Set out below are the mean nearest-neighbour distance, lattice parameter c and density of states near the Fermi level of 6 crystals of space group Pmmm that contain gallium. Every value was calculated with CP2K 2026.2, using PBE.

| crystal | mean nearest-neighbour distance (Å) | c (Å) | DOS within 0.2 eV of the Fermi level (states/eV per atom) |
|---|---|---|---|
| BaSrGa4 | 2.884 | 7.6743 | 0.5 |
| BaCaGa4 | 2.834 | 7.6080 | 0.5 |
| BaMgGa4 | 2.776 | 7.5143 | 0.4 |
| Zn2GaInNi4 | 2.539 | 6.3739 | 0.6 |
| TaGaNi3Cu3 | 2.530 | 6.9181 | 1.0 |
| Al2GaInNi4 | 2.519 | 6.0659 | 0.5 |

Taken as a whole, the table shows the lattice parameter c increasing with the mean nearest-neighbour distance, albeit not in every case. Compare Zn2GaInNi4 with TaGaNi3Cu3. With 2.539 Å against 2.530 Å, Zn2GaInNi4 has a larger mean nearest-neighbour distance, yet its lattice parameter c of 6.3739 Å is smaller than the 6.9181 Å of TaGaNi3Cu3. A mean lattice parameter c of 6.4526 Å is found for the 3 crystals that contain nickel, and one of 7.5989 Å for the remaining crystals.